**Crystals of three elements, calculated band gaps**

For 16 crystals of three elements, band gaps were calculated with PBE0 using VASP. The results are listed below. Structural relaxation was done separately, with PBE, before these runs. The mean atomic mass column is derived from the formula and was not calculated.

| crystal | structure | band gap (eV) | mean atomic mass (u) |
|---|---|---|---|
| ZrSiO4 | Cmmm | 3.795 | 31 |
| Cd2P2O7 | C2/m | 5.406 | 36 |
| SrTiO3 | I4/mcm | 4.064 | 37 |
| SbAsO4 | Pnna | 4.186 | 43 |
| K3SbS4 | Cmc2_1 | 4.038 | 46 |
| WMoO6 | P4mm | 1.831 | 47 |
| ScTaO4 | P2_1 | 5.375 | 48 |
| Ge3Sn3N8 | P-6 | 2.547 | 49 |
| ScIn3N4 | P-43m | 2.663 | 56 |
| Ga2InP3 | P3m1 | 2.351 | 58 |
| PbTiO3 | I4/mcm | 3.637 | 61 |
| Ti3Bi4O12 | C2/m | 3.930 | 62 |
| Mg5Te3Se2 | C2/m | 2.159 | 66 |
| Mn3CdSe4 | P3m1 | 2.280 | 74 |
| PbClF | P4/nmm | 5.283 | 87 |
| ZnTl2Cl4 | P2_1 | 5.686 | 88 |

In this table, mean atomic mass and band gap show no clear relation. Of all entries, ZnTl2Cl4 shows the largest band gap and WMoO6 the smallest: 5.686 eV against 1.831 eV.